The Young's modulus, elastic constant C12 and Poisson's ratio of 12 crystals that contain iron were calculated with the unnamed plane-wave code at the PBEsol level and are collected in the table.

| crystal | structure | Young's modulus (GPa) | C12 (GPa) | Poisson's ratio |
|---|---|---|---|---|
| Mn2FeP6C6 | P-31m | 78.0 | 72.36 | 0.3684 |
| Ba2FeBiO6 | Fm-3m | 171.7 | 76.77 | 0.2900 |
| Ba2NbFeO6 | P4/mmm | 219.3 | 92.16 | 0.2366 |
| VFeBi | half-Heusler | 81.7 | 101.33 | 0.4129 |
| FeCo8 | I4/mmm | 284.3 | 107.40 | 0.3016 |
| FeSn | CsCl type | 136.9 | 112.35 | 0.3594 |
| FeNiSb | half-Heusler | 78.0 | 115.13 | 0.3989 |
| Fe2N3 | P-3m1 | 347.6 | 128.73 | 0.2618 |
| ThFe2Si2 | I4/mmm | 235.8 | 146.00 | 0.2664 |
| Fe3Sn | Fm-3m | 136.5 | 163.28 | 0.3675 |
| MnFePdSi | F-43m | 190.8 | 183.88 | 0.3502 |
| Fe2CoGe | F-43m | 230.6 | 197.34 | 0.3301 |

- VFeBi has the highest Poisson's ratio in the table (0.4129), and Ba2NbFeO6 the lowest Poisson's ratio (0.2366).
- In most cases a crystal with a higher Poisson's ratio has a lower Young's modulus.
- Compare FeCo8 and Ba2NbFeO6: 0.3016 against 0.2366 for the Poisson's ratio, but 284.3 GPa against 219.3 GPa for the Young's modulus, so the Young's modulus of FeCo8 is higher despite its higher Poisson's ratio.